Below, 6 films that contain silver are listed together with their electron affinity and band gap. All values were computed in GPAW 26.7.0 with LDA. Prior to these calculations, all structures were relaxed with r2SCAN.

| crystal | crystal structure | film | electron affinity (eV) | band gap (eV) |
|---|---|---|---|---|
| BaAg2SnS4(010) | I222 | 3.6 Å | 4.11 | 1.923 |
| AgSbSe(010) | Pnma | 6.4 Å | 4.44 | 0.711 |
| AgGaS2(110) | I-42d | 8.2 Å | 4.56 | 1.624 |
| Ag4TeSe(010) | Pc | 8.7 Å | 4.58 | 0.529 |
| AgCl(001) | rock salt | 21.8 Å | 5.07 | 0.676 |
| Zn2AgBO4(100) | I-42m | 9.5 Å | 6.01 | 0.657 |

Zn2AgBO4(100) and BaAg2SnS4(010) mark the two ends of the electron affinity range, at 6.01 eV and 4.11 eV respectively. A larger band gap is, for most entries, accompanied by a smaller electron affinity. Compared with AgSbSe(010), AgGaS2(110) combines a larger band gap (1.624 eV versus 0.711 eV) with a larger electron affinity (4.56 eV versus 4.44 eV), contrary to the tendency stated above.